Band gaps of crystals of two elements

For 21 crystals of two elements, the band gaps were calculated with PBE. The program used was ABINIT 10.8.3. The table below shows the results. The structures used here are not relaxed with the same method. They were relaxed earlier with PBE+D3(BJ). The mean atomic mass in the table is not a result of the calculations. It follows directly from the chemical formula.

<table>
<tr><th>crystal</th><th>structure</th><th>mean atomic mass (u)</th><th>band gap (eV)</th></tr>
<tr><td>AlCl3</td><td>C2/m</td><td>33.3</td><td>5.12</td></tr>
<tr><td>CaBr2</td><td>Pnnm</td><td>66.6</td><td>4.52</td></tr>
<tr><td>TiCl4</td><td>P2/c</td><td>37.9</td><td>2.42</td></tr>
<tr><td>GaS</td><td>P-6m2</td><td>50.9</td><td>1.55</td></tr>
<tr><td>HfS2</td><td>CdI2 type</td><td>80.9</td><td>0.86</td></tr>
<tr><td>GaSe</td><td>P6_3mc</td><td>74.3</td><td>0.80</td></tr>
<tr><td>GaSe</td><td>P-6m2</td><td>74.3</td><td>0.79</td></tr>
<tr><td>MoS2</td><td>R3m</td><td>53.4</td><td>0.75</td></tr>
<tr><td>MoSe2</td><td>P6_3/mmc</td><td>84.6</td><td>0.72</td></tr>
<tr><td>Sb2S3</td><td>R-3m</td><td>67.9</td><td>0.21</td></tr>
<tr><td>GaTe</td><td>P-6m2</td><td>98.7</td><td>0.20</td></tr>
<tr><td>SnSe2</td><td>P6_3mc</td><td>92.2</td><td>0.17</td></tr>
<tr><td>NbS2</td><td>R3m</td><td>52.3</td><td>0.00</td></tr>
<tr><td>PtS2</td><td>CdI2 type</td><td>86.4</td><td>0.00</td></tr>
<tr><td>TaS2</td><td>P6_3/mmc</td><td>81.7</td><td>0.00</td></tr>
<tr><td>BiTe</td><td>P-3m1</td><td>168.3</td><td>0.00</td></tr>
<tr><td>BiTe</td><td>R-3m</td><td>168.3</td><td>0.00</td></tr>
<tr><td>IrTe2</td><td>Pa-3</td><td>149.1</td><td>0.00</td></tr>
<tr><td>PtSe2</td><td>CdI2 type</td><td>117.7</td><td>0.00</td></tr>
<tr><td>BiTe</td><td>zinc blende</td><td>168.3</td><td>0.00</td></tr>
<tr><td>MoTe2</td><td>P2_1/m</td><td>117.0</td><td>0.00</td></tr>
</table>

The table shows a tendency for the band gap to decrease as the mean atomic mass increases. Some crystals do not fit this tendency. The tendency does not hold for MoSe2 and NbS2. For MoSe2, the mean atomic mass is 84.6 u and the band gap is 0.72 eV. For NbS2, they are 52.3 u and 0.00 eV. So MoSe2 has the higher mean atomic mass but the larger band gap. The tendency also fails for GaTe and TaS2. GaTe has the higher mean atomic mass of the two (98.7 u and 81.7 u), yet the band gap of GaTe, 0.20 eV, is larger than the 0.00 eV of TaS2. The series GaS 1.55 eV, GaSe (P-6m2) 0.79 eV, GaTe 0.20 eV differs in one element only, which moves down a group of the periodic table. Along the series the band gap decreases at every step. Compare CaBr2 and Sb2S3. Their mean atomic masses are close, 66.6 u against 67.9 u. Their band gaps are not: 4.52 eV against 0.21 eV.